Table of distance to the site's neighbours and maximum atomic spin moment for tungsten-doped crystals

13 tungsten-doped crystals. Columns: distance to the site's neighbours and maximum atomic spin moment. Values calculated with r2SCAN+rVV10, run in the unnamed code.

| crystal | crystal structure | defect | mean distance to neighbours (Å) | max. spin moment of an atom (μB) |
|---|---|---|---|---|
| BiVO4 | I4_1/a | W-doped, cell of 24 atoms | 1.8148 | 0.361 |
| CuInS2 | I-42d | W-doped, cell of 40 atoms | 2.3073 | 0.598 |
| HfSiO4 | I4_1/amd | W-doped, cell of 48 atoms | 1.8666 | 0.826 |
| ZnSnP2 | I-42d | W-doped, cell of 32 atoms | 2.3625 | 1.036 |
| SnS2 | CdI2 type | W-doped, cell of 27 atoms | 2.4478 | 1.105 |
| ZrSiO4 | I4_1/amd | W-doped, cell of 48 atoms | 2.1748 | 1.191 |
| InSe | P6_3/mmc | W-doped, cell of 32 atoms | 2.6843 | 1.457 |
| Co | fcc | W-doped, cell of 27 atoms | 2.5214 | 1.963 |
| GeSb2Te4 | R3m | W-doped, cell of 28 atoms | 2.8157 | 1.985 |
| CrIr3 | Cu3Au type | W-doped, cell of 32 atoms | 2.6993 | 2.440 |
| Rb3Cr2Cl9 | P6_3/mmc | W-doped, cell of 28 atoms | 2.4280 | 2.636 |
| PbTe | rock salt | W-doped, cell of 32 atoms | 2.9047 | 2.641 |
| Fe | bcc | W-doped, cell of 32 atoms | 2.5072 | 2.772 |

Where the distance to the site's neighbours is larger, the maximum atomic spin moment is mostly larger too. W-doped InSe and W-doped Rb3Cr2Cl9 go against the trend. Distance to the site's neighbours: 2.6843 Å and 2.4280 Å. Maximum atomic spin moment: 1.457 μB and 2.636 μB, so the maximum atomic spin moment of W-doped InSe is smaller. One more deviation concerns W-doped GeSb2Te4 and W-doped Fe. Of the two, W-doped GeSb2Te4 has the larger distance to the site's neighbours, 2.8157 Å to 2.5072 Å. Its maximum atomic spin moment (1.985 μB) is nevertheless smaller than that of W-doped Fe (2.772 μB). W-doped InSe and W-doped CrIr3 match closely in distance to the site's neighbours (2.6843 Å vs 2.6993 Å) while differing in maximum atomic spin moment (1.457 μB vs 2.440 μB). Range of distance to the site's neighbours: from 1.8148 Å for W-doped BiVO4 to 2.9047 Å for W-doped PbTe. Averaged over the 3 crystals that contain oxygen, the distance to the site's neighbours is 1.9521 Å. Over the rest it is 2.5678 Å.